For 8 crystals that contain silicon, the band gaps were calculated with PW91 using PySCF, and the results are given below. All calculations use crystal structures relaxed previously with PBE. Mean atomic masses come from the formulas, not from the calculations.

```
crystal           band gap (eV)  mean atomic mass (u)
SnSiO4 (Cmmm)              1.66                  35.1
Si5Ge3 (P-43m)             0.68                  44.8
Si2Ge3 (R3m)               0.48                  54.8
SiGe (wurtzite)            0.42                  50.4
HfPdSi (Pnma)              0.00                 104.3
Pt6Si2Ge (P-62m)           0.00                 144.4
Si4Ge5Pb (I-4m2)           0.00                  68.3
PtSi (Pnma)                0.00                 111.6
```

Where the band gap is larger, the mean atomic mass is mostly lower. The tendency does not hold for Si2Ge3 and SiGe. Although the band gap of Si2Ge3, 0.48 eV, is larger than that of SiGe, 0.42 eV, its mean atomic mass of 54.8 u is higher than the 50.4 u of SiGe.